## Crystals that contain nitrogen, density and volume per atom

Calculated values of the density and volume per atom follow for 13 crystals that contain nitrogen. The method is PBE, and the program is VASP 6.6.1. The mean atomic mass requires no calculation beyond the formula.

| crystal | structure | density (g/cm³) | mean atomic mass (u) | volume per atom (Å³) |
|---|---|---|---|---|
| C3N4 | P-6m2 | 1.97 | 13 | 11.1 |
| C3N | P6_3/mcm | 2.19 | 13 | 9.5 |
| Al3BN2 | Cmc2_1 | 2.82 | 20 | 11.7 |
| KZrN | P4/mmm | 3.22 | 48 | 24.8 |
| AlGaN | P4_2/mmc | 3.29 | 37 | 18.6 |
| Zn2SnN3 | P6/mmm | 3.59 | 49 | 22.5 |
| Cs4N3 | Pm-3m | 3.87 | 82 | 35.2 |
| SiGe2N2 | I4/mmm | 4.44 | 40 | 15.1 |
| Ca2Sn2N | Pmm2 | 4.70 | 66 | 23.4 |
| Nb2SiN | P6/mmm | 5.49 | 57 | 17.2 |
| BaTlN | Cmmm | 5.55 | 119 | 35.5 |
| TaW2N4 | P3m1 | 11.61 | 86 | 12.4 |
| TiTa3N4 | P-6m2 | 12.56 | 81 | 10.7 |

A higher mean atomic mass generally goes with a higher density. Compare Cs4N3 with Nb2SiN: the mean atomic mass is 82 u and 57 u, so Cs4N3 has the higher mean atomic mass. The density of Cs4N3 (3.87 g/cm³) is nevertheless lower than that of Nb2SiN (5.49 g/cm³). Why is Cs4N3 less dense than Nb2SiN despite its heavier atoms? Its volume per atom is 35.2 Å³, that of Nb2SiN is 17.2 Å³. As density is the ratio of mean atomic mass to volume per atom, the larger volume per atom of Cs4N3 explains the result. Highest value of density: TiTa3N4, 12.56 g/cm³. Lowest value: C3N4, 1.97 g/cm³. For Cs4N3, the mean atomic mass is 82 u and the density is 3.87 g/cm³. For TiTa3N4, these are 81 u and 12.56 g/cm³. The mean atomic mass is nearly the same, the density clearly is not.